## Calculated net spin moments per atom of crystals that contain titanium

Using FLEUR and LDA (VWN), we calculated the net spin moments per atom for 15 crystals that contain titanium, and the table shows the results. For the geometry, an earlier relaxation with PBE was used. Mean atomic masses need no calculations of this kind, since the formula fixes them.

| crystal | mean atomic mass (u) | net moment per atom (μB) |
|---|---|---|
| EuTiO3 (cubic perovskite) | 49.6 | 1.37 |
| Ti2CoSi (F-43m) | 45.7 | 0.75 |
| TiTaCoRu (P4mm) | 97.2 | 0.22 |
| CaTiBePb2 (P4/nmm) | 102.3 | 0.20 |
| TiCoRuW (P4mm) | 97.9 | 0.09 |
| KTiS2 (R-3m) | 37.8 | 0.08 |
| ZrTi2TaVN5 (Imm2) | 48.9 | 0.05 |
| TiGa2Ag (Heusler) | 73.8 | 0.01 |
| Ti3Mo (Fm-3m) | 59.9 | 0.00 |
| TiCoGe (P-62m) | 59.8 | 0.00 |
| Ti3Ag (Cu3Au type) | 62.9 | 0.00 |
| Ti3Co3SiGe2 (P-6) | 54.9 | 0.00 |
| KTiH3 (cubic perovskite) | 18.0 | 0.00 |
| Ti3Co3Si2Ge (P-6) | 49.9 | 0.00 |
| HfTiVN3 (Imm2) | 53.2 | 0.00 |

There is no clear trend linking net spin moment per atom and mean atomic mass among these crystals.